Calculated formation energy and mean nearest-neighbour distance of crystals that contain tellurium

The following table gives the formation energy and mean nearest-neighbour distance of 11 crystals that contain tellurium. Every value in it was calculated with PBEsol in GPAW.

\begin{tabular}{lrr}
\hline
crystal & formation energy (eV/atom) & mean nearest-neighbour distance (Å) \\
\hline
Ge4Te3S5 (Cm) & -0.14 & 2.5062 \\
Ga2TeS2 (I4/mmm) & -0.13 & 2.6545 \\
ZnCoTe2 (R-3m) & -0.06 & 2.6423 \\
Ge4SnTe5 (Cm) & -0.13 & 2.8585 \\
Cd6TeSe4S (P3m1) & -0.53 & 2.6173 \\
TeSe5 (C2) & -0.01 & 2.4874 \\
ZnCd2Te3 (I-4m2) & -0.38 & 2.7202 \\
CdPbTe2 (P4/mmm) & -0.27 & 3.1011 \\
MnZnTe2 (Cm) & -0.15 & 2.6250 \\
Zr3TeSe3S2 (R3) & -1.35 & 2.6210 \\
TiSn3Te2Se2S4 (Cm) & -0.50 & 2.5673 \\
\hline
\end{tabular}

I find the highest formation energy for TeSe5, at -0.01 eV/atom, and the lowest for Zr3TeSe3S2, at -1.35 eV/atom. If there is a connection between formation energy and mean nearest-neighbour distance in these crystals, the table does not show it clearly. These calculations do not tell me whether all of these crystals can be made, and some of them exist only on paper.